Table of surface energy and mean nearest-neighbour distance: films with (001) faces

The surface energy and mean nearest-neighbour distance of 16 films with (001) faces were computed with UPET 0.3.1, using PET-OMat-S, and are shown in the following table.

```json
[
  {"crystal": "CsAgCl2(001)", "crystal structure": "Cmcm", "film": "11.6 Å", "surface energy (J/m²)": 0.1, "mean nearest-neighbour distance (Å)": 2.8093},
  {"crystal": "ZnBi(001)", "crystal structure": "Pbca", "film": "8.5 Å", "surface energy (J/m²)": 0.1, "mean nearest-neighbour distance (Å)": 2.6815},
  {"crystal": "ZnCuS4(001)", "crystal structure": "P2_1/c", "film": "8.9 Å", "surface energy (J/m²)": 0.2, "mean nearest-neighbour distance (Å)": 2.1862},
  {"crystal": "PtSn4(001)", "crystal structure": "Ccce", "film": "6.5 Å", "surface energy (J/m²)": 0.5, "mean nearest-neighbour distance (Å)": 2.6728},
  {"crystal": "YVO4(001)", "crystal structure": "I4_1/a", "film": "11.1 Å", "surface energy (J/m²)": 0.6, "mean nearest-neighbour distance (Å)": 1.8427},
  {"crystal": "MgO(001)", "crystal structure": "rock salt", "film": "17.0 Å", "surface energy (J/m²)": 0.9, "mean nearest-neighbour distance (Å)": 2.1242},
  {"crystal": "TiN(001)", "crystal structure": "rock salt", "film": "6.3 Å", "surface energy (J/m²)": 1.1, "mean nearest-neighbour distance (Å)": 2.0733},
  {"crystal": "Y5Ru2(001)", "crystal structure": "C2/c", "film": "3.6 Å", "surface energy (J/m²)": 1.1, "mean nearest-neighbour distance (Å)": 2.6750},
  {"crystal": "Ni2SiGe(001)", "crystal structure": "P2_1/m", "film": "5.8 Å", "surface energy (J/m²)": 1.2, "mean nearest-neighbour distance (Å)": 2.3066},
  {"crystal": "Al9Pt2(001)", "crystal structure": "P2_1/c", "film": "4.4 Å", "surface energy (J/m²)": 1.2, "mean nearest-neighbour distance (Å)": 2.4815},
  {"crystal": "Al2Co(001)", "crystal structure": "I4/mmm", "film": "4.1 Å", "surface energy (J/m²)": 1.3, "mean nearest-neighbour distance (Å)": 2.5177},
  {"crystal": "Pd(001)", "crystal structure": "fcc", "film": "13.8 Å", "surface energy (J/m²)": 1.5, "mean nearest-neighbour distance (Å)": 2.7776},
  {"crystal": "Cu(001)", "crystal structure": "fcc", "film": "10.9 Å", "surface energy (J/m²)": 1.6, "mean nearest-neighbour distance (Å)": 2.5366},
  {"crystal": "Pt(001)", "crystal structure": "fcc", "film": "15.7 Å", "surface energy (J/m²)": 1.9, "mean nearest-neighbour distance (Å)": 2.7858},
  {"crystal": "Co2MoB4(001)", "crystal structure": "Immm", "film": "18.6 Å", "surface energy (J/m²)": 2.3, "mean nearest-neighbour distance (Å)": 1.9349},
  {"crystal": "WMo2(001)", "crystal structure": "Fmmm", "film": "13.5 Å", "surface energy (J/m²)": 2.8, "mean nearest-neighbour distance (Å)": 2.6917}
]
```

Sorting the crystals by surface energy does not bring the mean nearest-neighbour distance into any recognisable order.